## Computed basal-plane product of resistivity and mean free path, electron–phonon coupling constant, basal-plane phonon-limited resistivity at 300 K and basal-plane Drude plasma energy of crystals that contain titanium

This page collects 15 crystals that contain titanium together with their basal-plane product of resistivity and mean free path, electron–phonon coupling constant, basal-plane phonon-limited resistivity at 300 K and basal-plane Drude plasma energy, which we calculated with PBEsol using the unnamed code.

| crystal | structure | basal-plane product of resistivity and mean free path (×10⁻¹⁶ Ω m²) | electron–phonon coupling λ | basal-plane phonon-limited resistivity at 300 K (μΩ cm) | basal-plane Drude plasma energy (eV) |
|---|---|---|---|---|---|
| Hf2TiC2N | P-3m1 | 12.414 | 0.276 | 9.46 | 5.67 |
| TiCuW | P4/nmm | 9.595 | 0.256 | 11.08 | 4.93 |
| Ti2GaC | R-3m | 12.172 | 0.217 | 11.45 | 4.43 |
| TiGa | P4/mmm | 8.419 | 0.351 | 12.79 | 5.26 |
| HfTi2CN2 | I4mm | 7.949 | 0.488 | 15.41 | 6.53 |
| TiAl2Co | P4/mmm | 9.571 | 0.271 | 15.65 | 4.37 |
| TiGeSb | P4/nmm | 12.552 | 0.286 | 16.13 | 4.62 |
| TiAl2Rh | P4/mmm | 8.576 | 0.494 | 21.00 | 5.18 |
| Ti2GaMo | P4/mmm | 10.342 | 0.409 | 21.00 | 4.56 |
| ZrTi2N3 | I4/mmm | 6.305 | 0.808 | 21.78 | 7.55 |
| Ti2TaMo3 | P4/mmm | 4.540 | 1.186 | 22.03 | 7.57 |
| TiNbB | P3m1 | 10.187 | 0.370 | 28.01 | 3.89 |
| TiTaMo | P3m1 | 9.534 | 0.660 | 31.61 | 4.51 |
| ScTiSi | P4/nmm | 12.738 | 0.342 | 36.03 | 3.24 |
| TiWC2 | P-6m2 | 10.160 | 0.978 | 55.57 | 4.28 |

The electron–phonon coupling constant ranges from 0.217 for Ti2GaC up to 1.186 for Ti2TaMo3. There is a general tendency for the electron–phonon coupling constant to be larger in crystals whose basal-plane phonon-limited resistivity at 300 K is higher, with some exceptions.

ScTiSi and TiAl2Rh break the pattern: ScTiSi has the higher basal-plane phonon-limited resistivity at 300 K of the two (36.03 μΩ cm versus 21.00 μΩ cm), and still its electron–phonon coupling constant (0.342) is smaller than that of TiAl2Rh (0.494). If we separate out the 3 crystals that contain molybdenum, their mean electron–phonon coupling constant is 0.752, against 0.428 for the remainder of the table.